# Films that contain tin: surface energy and mean nearest-neighbour distance

The surface energy and mean nearest-neighbour distance in this table come from PET-OMat-S calculations in UPET and cover 14 films that contain tin.

```
crystal         crystal structure    film  surface energy (J/m²)  mean nearest-neighbour distance (Å)
SiSnC2(110)                 I-42d   6.7 Å                  2.188                                 1.91
VRh2Sn(100)                I4/mmm   6.0 Å                  1.740                                 2.66
WSnO4(100)                   Cmmm  13.6 Å                  1.705                                 2.00
Mg2SiSnN4(100)                I-4   4.7 Å                  1.509                                 1.91
CoCuSn2(11-20)              P-3m1   6.0 Å                  1.055                                 2.56
CdRh2Sn(110)              Heusler   6.8 Å                  0.954                                 2.74
CuSn(10-10)             NiAs type  10.9 Å                  0.694                                 2.61
PtSn4(001)                   Ccce   9.8 Å                  0.544                                 2.71
AuSn(10-10)             NiAs type   7.5 Å                  0.536                                 2.81
GaSn(10-10)             NiAs type  11.5 Å                  0.492                                 2.79
SnSe(110)               rock salt   6.3 Å                  0.458                                 2.94
GeSn2C(10-10)              P6_3mc  13.5 Å                  0.384                                 2.34
In2AgSn(110)               P4/mmm   9.4 Å                  0.347                                 3.03
SnSb(100)                   I-4m2  15.1 Å                  0.255                                 3.05
```

Of all entries, SiSnC2(110) has the highest surface energy, at 2.188 J/m², and SnSb(100) has the lowest, at 0.255 J/m². Crystals with a larger mean nearest-neighbour distance mostly have a lower surface energy, though not in every case. CdRh2Sn(110) does not fit the trend. Compared with GeSn2C(10-10), its mean nearest-neighbour distance is larger (2.74 Å against 2.34 Å), while its surface energy is higher (0.954 J/m² against 0.384 J/m²).